# Calculated minimum direct gaps of crystals that contain antimony

Below are 11 crystals that contain antimony. Their minimum direct gaps come from calculations with PBEsol in CP2K 2026.2. Before these calculations, the structures had been relaxed with a different method, r2SCAN. Unlike the other columns, the mean atomic mass is not calculated. It is taken from the formula.

<table>
<tr><th>crystal</th><th>structure</th><th>mean atomic mass (u)</th><th>minimum direct gap (eV)</th></tr>
<tr><td>SiSb12O20</td><td>I23</td><td>54.8</td><td>2.7</td></tr>
<tr><td>Rb2AgSbCl6</td><td>Fm-3m</td><td>61.3</td><td>2.2</td></tr>
<tr><td>Li7SbO6</td><td>R3</td><td>19.0</td><td>3.8</td></tr>
<tr><td>AlGa3SbAs3</td><td>Amm2</td><td>72.8</td><td>0.2</td></tr>
<tr><td>Na2Sb4O11</td><td>R-3c</td><td>41.7</td><td>0.9</td></tr>
<tr><td>InAlSb2</td><td>P3m1</td><td>96.3</td><td>0.3</td></tr>
<tr><td>NbSbO4</td><td>P2_1/c</td><td>46.4</td><td>2.2</td></tr>
<tr><td>BaCdSbF</td><td>P4/nmm</td><td>97.6</td><td>0.2</td></tr>
<tr><td>Al2InSb3</td><td>I-4m2</td><td>89.0</td><td>0.8</td></tr>
<tr><td>Al3InSb3As</td><td>Cm</td><td>79.5</td><td>0.3</td></tr>
<tr><td>Y3Au3Sb4</td><td>I-43d</td><td>134.5</td><td>0.8</td></tr>
</table>

There is a trend in the table. Crystals with a larger minimum direct gap tend to have a lower mean atomic mass. An exception is Y3Au3Sb4. Its minimum direct gap is larger than that of AlGa3SbAs3, at 0.8 eV against 0.2 eV. Its mean atomic mass is higher, though, at 134.5 u against 72.8 u. One more exception is SiSb12O20 compared with Na2Sb4O11. Its minimum direct gap is larger, 2.7 eV against 0.9 eV. Its mean atomic mass is higher, 54.8 u against 41.7 u. We split the table into two groups. The 4 crystals that contain oxygen have a mean minimum direct gap of 2.4 eV. The others average 0.7 eV.